**Table: formation energy and minimum direct gap of crystals of space group C2/m**

We calculated formation energy and minimum direct gap for 11 crystals of space group C2/m. The method was PBEsol and the program was VASP. The results are collected in the table below.

```
crystal     formation energy (eV/atom)  minimum direct gap (eV)
Ba2SiGeF12                       -3.34                     6.03
HfTi3O8                          -3.25                     1.94
HfSiO4                           -3.13                     4.85
K3GaO3                           -1.67                     2.76
Ce3SnO8                          -3.00                     1.74
ScGa2In3N6                       -0.29                     1.54
Ce3TiO8                          -3.31                     1.81
GaSbO4                           -1.60                     1.45
Si3Ge                             0.01                     0.80
Pb7Se5S2                         -0.54                     0.17
Ce3HfO8                          -3.54                     1.99
```

On the whole, a larger minimum direct gap goes with a lower formation energy in this table. A few crystals may not follow this. K3GaO3 and Ce3TiO8 go against this tendency. K3GaO3 has the larger minimum direct gap of the two (2.76 eV and 1.81 eV), but its formation energy of -1.67 eV/atom is higher than that of Ce3TiO8, which is -3.31 eV/atom. Ba2SiGeF12 has the largest minimum direct gap in the table, 6.03 eV. At the other end, Pb7Se5S2 has the smallest minimum direct gap, 0.17 eV. Averaged over the 3 crystals that contain silicon, the minimum direct gap is 3.89 eV. Averaged over all other crystals, it is 1.68 eV.